We calculate the elastic constant C13 and mean nearest-neighbour distance of 11 crystals of space group P4/nmm that contain oxygen with SevenNet-0 in SevenNet 0.13.0 and collect the values in the table below.

| crystal | C13 (GPa) | mean nearest-neighbour distance (Å) |
|---|---|---|
| MoO3 | 50.32 | 1.827 |
| LaSnO | 38.15 | 2.614 |
| LiPd2AsO4 | 31.91 | 1.992 |
| LaPbO | 36.74 | 2.660 |
| LaCrPO | 41.17 | 2.426 |
| BaSrHfTiO6 | 91.48 | 2.177 |
| ZrSeO | 117.66 | 2.448 |
| TaAsO5 | 74.35 | 1.743 |
| BaCuOF | 58.45 | 2.415 |
| WO3 | 104.69 | 1.887 |
| BaSrHfSnO6 | 84.32 | 2.248 |

Across these crystals, the mean nearest-neighbour distance does not follow the elastic constant C13 in any clear way. Of all entries, ZrSeO reaches the highest elastic constant C13 (117.66 GPa), while LiPd2AsO4 stays at the lowest (31.91 GPa).